We calculated the gap between filled and empty levels and maximum atomic spin moment of 7 point defects in crystals that contain germanium using PBEsol as implemented in ABINIT 10.8.3. The table below collects the values.

```
crystal,crystal structure,defect,gap between filled and empty levels (eV),max. spin moment of an atom (μB)
Ge2SiN4,I-42d,"Ge vacancy, cell of 27 atoms",0.000,0.33
SiGe3Sn2N8,C2/m,"Ge vacancy (6-fold site), cell of 27 atoms",0.000,0.49
ZrGeO4,I4_1/a,"Ga-doped, cell of 24 atoms",0.000,0.09
Mg2SiGeN4,Pc,"Bi-doped, cell of 32 atoms",0.109,0.23
SiGeN2O,P2_1,"Si vacancy, cell of 29 atoms",0.147,0.85
Si3GeO8,C2/m,12.5% N,0.317,0.40
Ga2In2GeO8,Cm,"Hg-doped, cell of 26 atoms",0.341,0.24
```

Averaged over the 4 crystals that contain oxygen, the gap between filled and empty levels came to 0.201 eV. For the others it was 0.036 eV. No clear link between the gap between filled and empty levels and the maximum atomic spin moment emerged from these values.